**Surface energy and work function computed for films that contain aluminium**

The table lists surface energy and work function for 11 films that contain aluminium, calculated with PBE in CP2K.

| crystal | crystal structure | film | surface energy (J/m²) | work function (eV) |
|---|---|---|---|---|
| Al4GaN5(100) | C2/m | 8.4 Å | 3.885 | 5.3 |
| Al3CoNiPt(110) | P4mm | 8.1 Å | 1.626 | 5.0 |
| AlB2(11-20) | P6/mmm | 6.0 Å | 2.161 | 4.9 |
| AlIr(11-20) | R-3m | 5.6 Å | 2.148 | 4.6 |
| AlAu(010) | P2_1/m | 7.0 Å | 1.036 | 4.3 |
| AlNiCu(100) | Imm2 | 5.5 Å | 1.791 | 4.2 |
| ZnAl4Pd(100) | I422 | 6.2 Å | 1.018 | 4.2 |
| Al2Ni(11-20) | P-3m1 | 7.0 Å | 1.408 | 4.2 |
| AlIn6(100) | C2/m | 11.7 Å | 0.312 | 3.8 |
| ScTaAl2(100) | Pmn2_1 | 3.8 Å | 1.660 | 3.8 |
| KLaAl8(010) | C2/m | 8.9 Å | 0.793 | 3.6 |

The highest surface energy in the table belongs to Al4GaN5(100) (3.885 J/m²), the lowest to AlIn6(100) (0.312 J/m²). In general, where the work function is larger, the surface energy is higher too. The tendency does not hold for AlAu(010) compared with ScTaAl2(100). Although the work function of AlAu(010) is larger (4.3 eV against 3.8 eV), its surface energy, 1.036 J/m², is lower than the 1.660 J/m² of ScTaAl2(100). Al3CoNiPt(110) and AlIr(11-20) also run counter to the tendency. Of the two, Al3CoNiPt(110) has the larger work function (5.0 eV versus 4.6 eV), while its surface energy is lower (1.626 J/m² versus 2.148 J/m²).